The band gaps shown here for 12 crystals that contain sulfur come from mBJ calculations run in VASP. All geometries were relaxed with r2SCAN first, and the values here were calculated on those. Unlike the other columns, the mean atomic mass is simply worked out from each formula.

```
crystal              mean atomic mass (u)  band gap (eV)
Mg6ZnCdS8 (P-1)                        36            3.0
MgSc4ZnS8 (F-43m)                      38            2.1
Mg3CdS4 (C2/m)                         39            3.1
CdCS3 (R-3c)                           44            1.6
MgCd2SeS2 (Imm2)                       65            3.0
LuYS3 (R32)                            72            3.4
Cd2SeS (Cm)                            84            2.2
PbS (rock salt)                       120            1.2
Pb7SeS6 (C2/m)                        123            1.1
Cd4Hg4Te6SeS (Pmm2)                   133            0.7
Hg4Te2SeS (Pmm2)                      146            0.0
Pb8Te6SeS (P-1)                       158            1.1
```

In most cases, the crystals with a larger band gap show a lower mean atomic mass. Not every pair fits. The band gap of LuYS3 is larger than that of MgSc4ZnS8 (3.4 eV against 2.1 eV), and still the mean atomic mass of LuYS3 is higher (72 u against 38 u). On average, the band gap is 0.6 eV for the 3 crystals that contain tellurium and 2.3 eV for the rest. LuYS3 comes out on top for band gap with 3.4 eV, while Hg4Te2SeS sits at the bottom with 0.0 eV.